This table gives the band gaps of 12 crystals of space group Cmcm, as obtained from HSE06 calculations carried out in VASP 6.6.1. We did not relax the structures again. They had already been relaxed with PBE. The mean atomic mass in the table is not a result of the calculations. It follows directly from the chemical formula.

```
crystal   mean atomic mass (u)  band gap (eV)
VAsO4                     31.6          2.969
Cs2AgBi                  145.7          1.221
Na2PtAs2                  78.2          0.000
K2AuSb                    99.2          1.538
K2AgBi                    98.8          1.157
RbSrCl3                   55.9          6.503
LiH2ClO                   12.1          6.819
K2AgSb                    77.0          1.733
K2PdAs2                   66.9          1.546
TaAsO4                    53.3          2.908
TaNbO5                    50.6          2.687
CsKCl2                    60.7          5.734
```

In most cases, a higher mean atomic mass goes together with a smaller band gap. A comparison of CsKCl2 with TaNbO5 runs against this tendency: CsKCl2 has a higher mean atomic mass (60.7 u against 50.6 u), and yet its band gap, 5.734 eV, is larger than the 2.687 eV of TaNbO5. Cs2AgBi and Na2PtAs2 are likewise an exception, since Cs2AgBi has the higher mean atomic mass, 145.7 u compared with 78.2 u, but a band gap that is larger: 1.221 eV compared with 0.000 eV.